Results for crystals of space group F-43m that contain lead: maximum zone-centre phonon frequency without LO shift and Young's modulus

I ran PBEsol calculations in VASP 6.6.1 for 9 crystals of space group F-43m that contain lead, and the table gives their maximum zone-centre phonon frequency without LO shift and Young's modulus.

```
crystal    max. phonon at Γ, no LO shift (cm⁻¹)  Young's modulus (GPa)
Si4GePbN8                                972.18                 393.47
Si7PbC8                                  810.27                 367.05
MgAl4PbO8                                802.32                 125.60
KBaNbPbO6                                788.42                 206.71
Mg4SiPbO8                                741.60                 176.21
Li2CuPb                                  358.88                  71.65
Li2AgPb                                  315.70                  51.31
Na2LiPb                                  228.73                  23.37
Na2CdPb                                  170.75                  35.76
```

In this set, Si4GePbN8 has the highest Young's modulus and Na2LiPb the lowest Young's modulus, with values of 393.47 GPa and 23.37 GPa. Where the Young's modulus is higher, the maximum zone-centre phonon frequency without LO shift is mostly higher too. KBaNbPbO6 does not follow this: its Young's modulus is higher than that of MgAl4PbO8 (206.71 GPa against 125.60 GPa), yet its maximum zone-centre phonon frequency without LO shift is lower (788.42 cm⁻¹ against 802.32 cm⁻¹). For the crystals that contain silicon, 3 in all, the mean Young's modulus comes to 312.24 GPa, against 85.73 GPa for the remaining ones.